This table gathers 9 crystals of four elements and gives the transverse speed of sound, density, minimum optical phonon frequency and shear modulus of each, as PET-OMat-S predicts them in UPET.

```
crystal,transverse speed of sound (km/s),density (g/cm³),min. optical phonon at Γ (cm⁻¹),shear modulus (GPa)
Mg4SiGeO8 (P3m1),4.06,3.485,130.8,57.31
Sc3Al3Ga2Ni (P-62m),3.94,4.417,146.9,68.43
AlIn2Sb2N (P3m1),1.64,5.321,25.8,14.30
TaAl2SbO8 (Cm),3.74,5.531,100.6,77.37
InBSbN (P3m1),2.57,6.094,67.9,40.30
ZrNb2CN2 (Imm2),4.27,7.558,124.7,138.04
ZrCr4Mo3N8 (Cm),4.80,7.641,127.7,176.35
ZrHfNiP (P2_1/m),3.11,9.063,102.8,87.76
Ta5NbC3N3 (Imm2),3.58,12.533,134.4,160.36
```

Crystals with a higher shear modulus mostly have a higher density as well. Compare Mg4SiGeO8 with AlIn2Sb2N. The shear modulus is higher for Mg4SiGeO8, 57.31 GPa against 14.30 GPa, and still the density of Mg4SiGeO8 is lower: 3.485 g/cm³ against 5.321 g/cm³. Among the crystals, 3 contain aluminium. Their mean density is 5.090 g/cm³, against 7.729 g/cm³ for all the others. No crystal here has a density above that of Ta5NbC3N3, 12.533 g/cm³, and none falls below that of Mg4SiGeO8, 3.485 g/cm³.